Band gap and mean nearest-neighbour distance of crystals of space group Cm

Below, the band gap and mean nearest-neighbour distance of 11 crystals of space group Cm are shown. These values were obtained from r2SCAN+D3(BJ) calculations in VASP 6.6.1. The column of mean atomic mass comes from the formula, not from the calculations.

```
crystal	band gap (eV)	mean nearest-neighbour distance (Å)	mean atomic mass (u)
GaSbTeSe2	0.0	2.7048	95
Hf3Te2Se3S	0.2	2.6637	118
ZrHfTiTe2Se4	0.0	2.6521	99
Zr2TeSeS2	0.0	2.6379	76
Sb4As2TeSe3	0.0	2.6135	100
Hf2TiSe3S3	0.5	2.5226	82
W4TeSe6S	1.0	2.5148	114
Mo4Se5S3	1.0	2.4517	73
Al2SeS	1.8	2.3532	41
NaTi2HO5	0.6	1.7057	22
AlGaB2N4	4.5	1.6640	22
```

On the whole, the band gap is smaller in crystals whose mean nearest-neighbour distance is larger. The trend is not without exceptions. Against this tendency, the band gap of Hf3Te2Se3S (0.2 eV) is larger than that of Sb4As2TeSe3 (0.0 eV), although Hf3Te2Se3S has a larger mean nearest-neighbour distance (2.6637 Å against 2.6135 Å). The crystals that contain tellurium number 6. A mean band gap of 0.2 eV is found for them, against 1.7 eV for the rest.

Calculations of this kind do not show whether all of these crystals can be made. Some of them exist only on paper.